The 6 crystals of three elements below are listed with their mean nearest-neighbour distance and density, computed by PET-OMat-S in UPET 0.3.1. The mean atomic mass is fixed by the formula and does not depend on the calculations.

```json
[
  {"crystal": "ZrTiO4", "structure": "R-3m", "mean nearest-neighbour distance (Å)": 2.09, "mean atomic mass (u)": 33.8, "density (g/cm³)": 5.45},
  {"crystal": "Mo3SiC4", "structure": "P-43m", "mean nearest-neighbour distance (Å)": 1.95, "mean atomic mass (u)": 45.5, "density (g/cm³)": 6.12},
  {"crystal": "Al3CuRu", "structure": "I4mm", "mean nearest-neighbour distance (Å)": 2.58, "mean atomic mass (u)": 49.1, "density (g/cm³)": 5.89},
  {"crystal": "Si3Ge6C", "structure": "Cm", "mean nearest-neighbour distance (Å)": 2.26, "mean atomic mass (u)": 53.2, "density (g/cm³)": 4.41},
  {"crystal": "Co3NiSn2", "structure": "Amm2", "mean nearest-neighbour distance (Å)": 2.59, "mean atomic mass (u)": 78.8, "density (g/cm³)": 9.38},
  {"crystal": "Zr3Ta3Pb4", "structure": "Amm2", "mean nearest-neighbour distance (Å)": 2.91, "mean atomic mass (u)": 164.5, "density (g/cm³)": 12.13}
]
```

Zr3Ta3Pb4 has the largest mean nearest-neighbour distance in the table, 2.91 Å. The smallest is that of Mo3SiC4, 1.95 Å. Crystals with a higher mean atomic mass tend to have a larger mean nearest-neighbour distance. Counter to this, Mo3SiC4 combines a higher mean atomic mass than ZrTiO4 (45.5 u against 33.8 u) with a smaller mean nearest-neighbour distance (1.95 Å against 2.09 Å).